Below are 9 single layers with their energy above the bulk, band gap, mean nearest-neighbour distance and effective hole mass. The values come from r2SCAN+D3(BJ) calculations run in the unnamed code.

```
crystal     energy above the bulk (J/m²)  band gap (eV)  mean nearest-neighbour distance (Å)  hole mass (mₑ)
Ga2TeSe                            0.258            1.7                               2.4969             0.2
ZrHf2TiS8                          0.346            1.0                               2.4977             0.2
ZrHf2Te2S4                         0.287            0.8                               2.6167             0.2
GaTeCl                             0.243            2.7                               2.3251             0.3
ThTe3                              0.298            1.1                               2.9761             0.5
MgMn2O8                            0.319            2.1                               1.6268             2.1
Cu2SO4                             0.591            2.4                               1.5859             2.1
NbReMoS6                           0.440            1.2                               2.3993             3.0
CdMoTeO6                           0.560            3.6                               1.8598             3.6
```

The band gap mostly runs against the mean nearest-neighbour distance. A larger mean nearest-neighbour distance usually comes with a smaller band gap. Not every crystal fits. GaTeCl has the larger mean nearest-neighbour distance (2.3251 Å, against 1.6268 Å for MgMn2O8) but the larger band gap (2.7 eV, against 2.1 eV).